# Minimum direct gap, ionisation energy and electron affinity across a set of films with (11-20) faces

This update covers 7 films with (11-20) faces, with the minimum direct gap, ionisation energy and electron affinity of each calculated with revPBE+D3(BJ) in GPAW. For the geometry, we relied on structures relaxed earlier with PBE.

```
crystal,crystal structure,film,minimum direct gap (eV),ionisation energy (eV),electron affinity (eV)
Sb(11-20),R-3m,6.6 Å,0.52,4.4,4.08
Ga2AsN(11-20),R3m,7.3 Å,0.60,4.8,4.31
GaInAsP(11-20),R3m,8.3 Å,1.28,5.1,3.79
Ca3Se2S(11-20),P-6m2,4.1 Å,2.67,5.3,2.58
GaCuPCl(11-20),R3m,3.9 Å,2.34,5.3,2.96
GaAlP2(11-20),P3m1,11.7 Å,1.87,5.5,3.94
Ga3AlN4(11-20),P3m1,8.0 Å,1.87,5.6,3.74
```

Ga3AlN4(11-20) comes out on top for ionisation energy with 5.6 eV, while Sb(11-20) sits at the bottom with 4.4 eV. On the whole, the ionisation energy follows the minimum direct gap upward, although some crystals may not fit the trend. Compare Ca3Se2S(11-20) with Ga3AlN4(11-20). The minimum direct gap is larger for Ca3Se2S(11-20) (2.67 eV against 1.87 eV), but the ionisation energy of Ca3Se2S(11-20) is lower (5.3 eV against 5.6 eV).